This table gathers calculated Debye temperature and volume per atom for 7 crystals that contain lead. The calculations were done in VASP with PBEsol.

| crystal | structure | elastic Debye temperature (K) | volume per atom (Å³) |
|---|---|---|---|
| SrHf2PbO6 | Fm-3m | 456 | 13.802 |
| SnPbF4 | P4/mmm | 244 | 16.634 |
| CdPb2SeS2 | P-3m1 | 209 | 24.423 |
| Sn4PbSe5 | I4/mmm | 238 | 26.748 |
| CdPb3Te4 | Pm-3m | 180 | 31.851 |
| HgPb3Te4 | Pm-3m | 163 | 31.924 |
| SrPb3Te4 | Pm-3m | 180 | 34.202 |

The Debye temperature and the volume per atom mostly move in opposite directions here. Sn4PbSe5 and CdPb2SeS2 go against this. Although Sn4PbSe5 has the higher Debye temperature of the two, 238 K against 209 K, its volume per atom is larger, 26.748 Å³ against 24.423 Å³. SrPb3Te4 has the largest volume per atom here, 34.202 Å³, while SrHf2PbO6 has the smallest volume per atom, 13.802 Å³. Taking only the 3 crystals that contain tellurium, we get a mean volume per atom of 32.659 Å³. The other crystals give 20.402 Å³.